Values of effective hole mass, effective electron mass and volume per atom are given for 11 crystals of three elements. All were calculated with LDA in VASP.

| crystal | structure | hole mass (mₑ) | electron mass (mₑ) | volume per atom (Å³) |
|---|---|---|---|---|
| ScInO3 | R-3 | 1.80 | 0.454 | 11.85 |
| SrPbO2 | Pmc2_1 | 0.29 | 0.259 | 16.71 |
| HfSeS | P3m1 | 0.26 | 0.433 | 22.04 |
| ZrHf3O8 | C2/m | 1.88 | 0.748 | 12.19 |
| Mg7ZnO8 | Cmmm | 1.77 | 0.356 | 9.06 |
| Sn5Se2S8 | P3m1 | 0.56 | 0.327 | 22.39 |
| Mg2ZnO3 | P3m1 | 1.01 | 0.324 | 11.47 |
| NaTlS2 | R-3m | 0.70 | 0.361 | 21.10 |
| CaTiO3 | Pnma | 0.73 | 0.698 | 10.74 |
| Al3GaSb4 | P-4m2 | 0.14 | 0.141 | 28.56 |
| Sc3Al2N5 | Immm | 0.40 | 0.289 | 9.94 |

- Where the effective hole mass is larger, the effective electron mass is mostly larger as well.
- Against the trend, Mg2ZnO3, although its effective hole mass (1.01 mₑ) is larger than that of HfSeS (0.26 mₑ), has an effective electron mass of 0.324 mₑ, which is smaller than the 0.433 mₑ of HfSeS.
- Splitting the table into the 6 crystals that contain oxygen and the rest gives a mean effective electron mass of 0.473 mₑ for the first group and 0.310 mₑ for the second.
- Al3GaSb4 has the smallest effective electron mass in the table, at 0.141 mₑ. The largest effective electron mass, 0.748 mₑ, is found for ZrHf3O8.